### A computational survey of density, maximum atomic spin moment and mean nearest-neighbour distance in crystals that contain iron

Using Quantum ESPRESSO at the AM05 level, we have calculated the density, maximum atomic spin moment and mean nearest-neighbour distance of 6 crystals that contain iron. The results are collected in the table below. The mean atomic mass is not a calculated quantity but follows directly from the chemical formula.

| crystal | density (g/cm³) | max. spin moment of an atom (μB) | mean atomic mass (u) | mean nearest-neighbour distance (Å) |
|---|---|---|---|---|
| FePt3 (Cu3Au type) | 18.68 | 3.3 | 160.3 | 2.72 |
| FePd3 (Cu3Au type) | 11.10 | 3.3 | 93.8 | 2.71 |
| Fe2CoPd (P4/mmm) | 9.54 | 2.8 | 69.3 | 2.56 |
| FeNi2Pt (P-3m1) | 12.73 | 2.7 | 92.1 | 2.48 |
| AlFe (CsCl type) | 6.01 | 0.7 | 41.4 | 2.46 |
| FeNi3 (Cu3Au type) | 9.16 | 2.8 | 58.0 | 2.46 |

A larger maximum atomic spin moment is, for the most part, accompanied by a larger mean nearest-neighbour distance. FeNi3 and FeNi2Pt run counter to this tendency. The maximum atomic spin moment of FeNi3 (2.8 μB) exceeds that of FeNi2Pt (2.7 μB), whereas the mean nearest-neighbour distance of FeNi3 (2.46 Å) is smaller than that of FeNi2Pt (2.48 Å).